The table lists the basal-plane product of resistivity and mean free path and Fermi velocity of 6 crystals of space group R-3m, calculated with PBE in VASP 6.6.1. Geometries were taken from a prior relaxation with PBEsol.

```
crystal,basal-plane product of resistivity and mean free path (×10⁻¹⁶ Ω m²),mean Fermi velocity (×10⁵ m/s)
RhRu,3.8,6.24
RuMo,4.2,5.70
NiRu,4.5,3.77
CuPt,6.5,7.60
InAg2,8.1,11.59
Ag2Au,8.2,12.89
```

The smallest basal-plane product of resistivity and mean free path in the table is that of RhRu (3.8 ×10⁻¹⁶ Ω m²), and the largest basal-plane product of resistivity and mean free path is that of Ag2Au (8.2 ×10⁻¹⁶ Ω m²). For the majority of entries, a higher Fermi velocity is accompanied by a larger basal-plane product of resistivity and mean free path. Comparing RhRu with NiRu gives a counterexample. The Fermi velocity of RhRu (6.24 ×10⁵ m/s) exceeds that of NiRu (3.77 ×10⁵ m/s), while the basal-plane product of resistivity and mean free path of RhRu (3.8 ×10⁻¹⁶ Ω m²) is smaller than that of NiRu (4.5 ×10⁻¹⁶ Ω m²). Separating the 3 crystals that contain ruthenium from the others gives mean basal-plane product of resistivity and mean free path values of 4.2 ×10⁻¹⁶ Ω m² and 7.6 ×10⁻¹⁶ Ω m², respectively.